### Crystals of four elements: band gap, effective electron mass and effective hole mass

Calculations with r2SCAN in VASP 6.6.1 were carried out for 9 crystals of four elements. The table gives the resulting band gap, effective electron mass and effective hole mass. Prior to these calculations, all structures had been relaxed using rev-vdW-DF2. The mean atomic mass is derived from the formula alone and does not come from the calculations.

```json
[
  {"crystal": "ScInAsCl", "structure": "R3m", "band gap (eV)": 1.5, "electron mass (mₑ)": 1.13, "hole mass (mₑ)": 1.22, "mean atomic mass (u)": 67.5},
  {"crystal": "AlB5P2N4", "structure": "P3m1", "band gap (eV)": 0.9, "electron mass (mₑ)": 0.80, "hole mass (mₑ)": 0.46, "mean atomic mass (u)": 16.6},
  {"crystal": "ZrSn4Se2S8", "structure": "P3m1", "band gap (eV)": 0.9, "electron mass (mₑ)": 0.59, "hole mass (mₑ)": 0.59, "mean atomic mass (u)": 65.4},
  {"crystal": "TlAgTeO3", "structure": "Iba2", "band gap (eV)": 2.4, "electron mass (mₑ)": 0.57, "hole mass (mₑ)": 4.16, "mean atomic mass (u)": 81.3},
  {"crystal": "GaInAsCl", "structure": "R3m", "band gap (eV)": 1.1, "electron mass (mₑ)": 0.57, "hole mass (mₑ)": 0.29, "mean atomic mass (u)": 73.7},
  {"crystal": "AlInAsCl", "structure": "R3m", "band gap (eV)": 1.4, "electron mass (mₑ)": 0.52, "hole mass (mₑ)": 0.78, "mean atomic mass (u)": 63.0},
  {"crystal": "LaAgNCl", "structure": "R3m", "band gap (eV)": 1.9, "electron mass (mₑ)": 0.38, "hole mass (mₑ)": 1.24, "mean atomic mass (u)": 74.1},
  {"crystal": "GaBiTeSe2", "structure": "Cm", "band gap (eV)": 0.5, "electron mass (mₑ)": 0.34, "hole mass (mₑ)": 0.27, "mean atomic mass (u)": 112.8},
  {"crystal": "GeBi2Te3Se", "structure": "R3m", "band gap (eV)": 0.4, "electron mass (mₑ)": 0.17, "hole mass (mₑ)": 0.17, "mean atomic mass (u)": 136.1}
]
```

ScInAsCl shows the largest effective electron mass, 1.13 mₑ, whereas GeBi2Te3Se shows the smallest, 0.17 mₑ. There is a general tendency for the mean atomic mass to be lower in crystals whose effective electron mass is larger. Comparing ScInAsCl with AlInAsCl gives a counterexample. The effective electron mass is larger for ScInAsCl (1.13 mₑ against 0.52 mₑ), while the mean atomic mass is higher (67.5 u against 63.0 u). For the 3 entries that contain tellurium, the effective electron mass averages 0.36 mₑ. The remaining entries average 0.67 mₑ.